This table summarizes bulk modulus and mean nearest-neighbour distance of 8 crystals that contain molybdenum, as computed at the rev-vdW-DF2 level with CP2K.

| crystal | bulk modulus (GPa) | mean nearest-neighbour distance (Å) |
|---|---|---|
| MoTe2 (P6_3/mmc) | 38.7 | 2.755 |
| Mo4Te5SeS2 (P3m1) | 44.7 | 2.628 |
| MoSeS (P-3m1) | 53.0 | 2.471 |
| PtMoS4 (P2/m) | 53.6 | 2.419 |
| PtMoS4 (C2/m) | 53.9 | 2.420 |
| NbMoS4 (Cm) | 57.2 | 2.440 |
| TaMoS4 (P-6m2) | 62.3 | 2.442 |
| WMo3S8 (Cmcm) | 63.5 | 2.410 |

- The data show a tendency for mean nearest-neighbour distance to be smaller where bulk modulus is higher.
- An exception is TaMoS4, whose bulk modulus of 62.3 GPa exceeds that of PtMoS4 (P2/m) (53.6 GPa), yet whose mean nearest-neighbour distance (2.442 Å) is larger than that of PtMoS4 (P2/m) (2.419 Å).
- Across the set, bulk modulus spans 38.7 GPa (MoTe2) to 63.5 GPa (WMo3S8).